Elastic constant C44 and minimum optical phonon frequency across crystals that contain nitrogen

Calculations with PET-OMAD-S+D3(BJ) in UPET gave the elastic constant C44 and minimum optical phonon frequency listed here. The table holds 20 crystals that contain nitrogen.

```
crystal     structure  C44 (GPa)  min. optical phonon at Γ (cm⁻¹)
Zn2IN            P3m1       0.41                            74.52
Zr3Si3N8          P-6      13.12                          -257.44
GaInAsN          P3m1      23.75                            24.58
ScInN2           P3m1      43.87                           114.97
AlGaIn4N6        P3m1      49.92                            48.07
Al2GaIn2N5        R3m      61.80                            57.93
YScGa2N4         R-3m      71.69                            86.82
Ga6InN7           R3m      74.27                            52.84
Y2ScGaN4         R-3m      83.29                            84.69
ScAl2InN4       P-42m      84.30                           172.78
ScInN2           R-3m      94.30                           157.93
Sc2Ga3InN6      P-3m1      96.21                            76.95
ScAl2GaN4       P-42m      98.34                           200.93
Sc2AlIn2N5        R3m     102.49                            87.89
GaInB2N4        P-42m     107.05                           180.52
Zr2SiN4         I-42d     110.89                           129.62
Sc3In2N5         R-3m     117.12                            98.08
YScAlN3          P3m1     128.92                           149.36
Sc5Al2N7         R-3m     153.14                            94.90
YSc2N3          P-3m1     163.21                           159.71
```

There is a tendency here. A higher minimum optical phonon frequency mostly means a higher elastic constant C44. The tendency does not hold for ScAl2InN4 and Sc5Al2N7. The minimum optical phonon frequency is 172.78 cm⁻¹ for ScAl2InN4 and 94.90 cm⁻¹ for Sc5Al2N7. The elastic constant C44 is 84.30 GPa for ScAl2InN4 and 153.14 GPa for Sc5Al2N7, so lower for ScAl2InN4. Compare ScInN2 (R-3m) and YSc2N3. The minimum optical phonon frequency is almost equal (157.93 cm⁻¹, 159.71 cm⁻¹). The elastic constant C44 is not (94.30 GPa, 163.21 GPa). Read the negative entries in this table as imaginary frequencies. An imaginary frequency means that the structure is not stable in this form.